This table gives calculated minimum direct gap and electron affinity for 10 films with (100) faces that contain selenium. The method is PBE, and the program is Quantum ESPRESSO.

```
crystal,crystal structure,film,minimum direct gap (eV),electron affinity (eV)
Zr3Se2O4(100),–,"7 Å, Se at the surface",0.243,5.186
Cd3TeSeS(100),Imm2,4.4 Å,1.599,3.785
Zn3Cd2TeSe4(100),Imm2,4.2 Å,1.948,3.613
Si3Se2O4(100),–,"8 Å, Se at the surface",3.604,2.340
LaSbSe2O(100),P4/nmm,4.1 Å,1.120,4.454
Cd3Hg2Te4Se(100),I-4m2,7.0 Å,0.969,4.159
Cd4PbSe5(100),Imm2,8.9 Å,1.301,3.878
Pb3SeS2(100),C2/m,12.9 Å,1.036,3.567
Cd2HgTe2Se(100),I-4m2,4.6 Å,1.472,3.788
Na3PSe4(100),P-42_1c,11.0 Å,1.494,3.917
```

Of all entries, Zr3Se2O4(100) shows the largest electron affinity and Si3Se2O4(100) the smallest electron affinity. The minimum direct gap and the electron affinity tend to move in opposite directions: a larger minimum direct gap usually comes with a smaller electron affinity. Na3PSe4(100) and Pb3SeS2(100) go against the tendency. With 1.494 eV against 1.036 eV, the minimum direct gap of Na3PSe4(100) is larger, while its electron affinity, 3.917 eV, is larger than that of Pb3SeS2(100), 3.567 eV.